**Table of volume per atom, density and formation energy for crystals that contain silicon**

Listed below are 8 crystals that contain silicon together with their volume per atom, density and formation energy, as obtained from calculations with MACE-MPA-0 in MACE 0.3.16.

| crystal | volume per atom (Å³) | density (g/cm³) | formation energy (eV/atom) |
|---|---|---|---|
| MgAg2SiS4 (I-4) | 22.19 | 3.7 | -0.657 |
| Si3SnS8 (Pmmm) | 19.97 | 3.2 | -0.194 |
| CeIrSi3 (I4mm) | 17.64 | 7.8 | -0.843 |
| TiSi2O6 (C2) | 15.23 | 2.4 | -3.031 |
| Mo3Si (Pm-3n) | 14.94 | 8.8 | -0.320 |
| Si2SnC2 (Cm) | 14.48 | 4.6 | 0.426 |
| PdSi (P4/nmm) | 14.10 | 7.9 | -0.497 |
| PdIrRu2Si2 (P-6m2) | 13.56 | 11.4 | -0.334 |

- Among the entries, MgAg2SiS4 has the largest volume per atom, at 22.19 Å³, and PdIrRu2Si2 has the smallest volume per atom, at 13.56 Å³.
- Crystals with a higher density tend to have a smaller volume per atom, although the relation is not strict.
- A counterexample is provided by MgAg2SiS4 and TiSi2O6. The former has the higher density, 3.7 g/cm³ as opposed to 2.4 g/cm³, but the larger volume per atom, 22.19 Å³ as opposed to 15.23 Å³.
- MgAg2SiS4 is denser than TiSi2O6 even though its volume per atom is larger. The reason is that its atoms are heavier on average, 49.5 u against 22.2 u, and density is the mean atomic mass divided by the volume per atom.
- The crystals CeIrSi3 and PdSi have nearly the same density (7.8 g/cm³ and 7.9 g/cm³) but clearly different values of volume per atom (17.64 Å³ and 14.10 Å³).